Listed: mean nearest-neighbour distance and band gap of 20 crystals that contain tin, computed with r2SCAN in VASP 6.6.1.

```
crystal,structure,mean nearest-neighbour distance (Å),band gap (eV)
SnO2,P1,1.9408,2.89
HfSiGeSnO8,Cmm2,1.8621,2.88
SiSn3O8,P2,1.8975,2.44
Li8SnPbO8,Amm2,1.9470,2.35
Zn4SiGeSn2N8,P1,1.8938,1.66
Si2GeSnS8,P3,2.1501,1.25
ZnSnN2,R-3m,2.2243,1.18
Si4SnC5,R3m,1.9000,1.16
Ge2SnC3,P3m1,1.8992,0.29
Ga2CdSnAs4,I-42m,2.5173,0.20
Sn3Pb4Se7,R-3m,3.0349,0.15
Ge3Sn4,C2/m,2.8256,0.00
Y5Sn3,P6_3/mcm,3.1128,0.00
TiCo2Sn,Heusler,2.6232,0.00
V4W4Si3Sn,P-43m,2.5528,0.00
Li3Ag3Sn2,R3m,2.8227,0.00
Zr6AlSn,Pm-3,2.8469,0.00
Si4GeSn2C5,Cm,1.9911,0.00
Zn2SiSnAs4,Ama2,2.4098,0.00
GeSn,Iba2,2.5778,0.00
```

The mean nearest-neighbour distance of HfSiGeSnO8 (1.8621 Å) is close to that of Ge2SnC3 (1.8992 Å). Their band gap, however, is 2.88 eV and 0.29 eV respectively. A larger mean nearest-neighbour distance mostly goes with a smaller band gap here. Against this trend, the band gap of Sn3Pb4Se7 (0.15 eV) is larger than that of V4W4Si3Sn (0.00 eV), even though the mean nearest-neighbour distance of Sn3Pb4Se7 (3.0349 Å) is larger than that of V4W4Si3Sn (2.5528 Å).